Crystals that contain lead: densities of states near the Fermi level

This table covers densities of states near the Fermi level for 6 crystals that contain lead. The numbers come from calculations. They were run in the unnamed code with r2SCAN. The crystal structures were relaxed beforehand with PBE+D3(BJ). The mean atomic mass comes straight from the chemical formula. It is not part of the calculations.

```json
[
  {"crystal": "Li2SiPbO4 (Pmmm)", "mean atomic mass (u)": 39, "DOS within 0.2 eV of the Fermi level (states/eV per atom)": 0.07},
  {"crystal": "Na2SiPbO4 (Pmmm)", "mean atomic mass (u)": 43, "DOS within 0.2 eV of the Fermi level (states/eV per atom)": 0.18},
  {"crystal": "K2SiPbO4 (Pmmm)", "mean atomic mass (u)": 47, "DOS within 0.2 eV of the Fermi level (states/eV per atom)": 0.24},
  {"crystal": "Cu2SiPbO4 (Pmmm)", "mean atomic mass (u)": 53, "DOS within 0.2 eV of the Fermi level (states/eV per atom)": 0.20},
  {"crystal": "Ag2SiPbO4 (Pmmm)", "mean atomic mass (u)": 64, "DOS within 0.2 eV of the Fermi level (states/eV per atom)": 0.19},
  {"crystal": "TiSnPbC (Pmm2)", "mean atomic mass (u)": 96, "DOS within 0.2 eV of the Fermi level (states/eV per atom)": 0.55}
]
```

Among these crystals, TiSnPbC has the highest density of states near the Fermi level. Li2SiPbO4 has the lowest one. The mean atomic mass and the density of states near the Fermi level tend to rise together. A higher mean atomic mass usually comes with a higher density of states near the Fermi level. Some crystals may not follow. Not every pair fits. Ag2SiPbO4 has the higher mean atomic mass, 64 u compared with 47 u for K2SiPbO4. Its density of states near the Fermi level, 0.19 states/eV per atom, is lower than the 0.24 states/eV per atom of K2SiPbO4. Here the density of states near the Fermi level grows steadily: Li2SiPbO4 0.07 states/eV per atom, Na2SiPbO4 0.18 states/eV per atom, K2SiPbO4 0.24 states/eV per atom. The only change is one element, going down its group.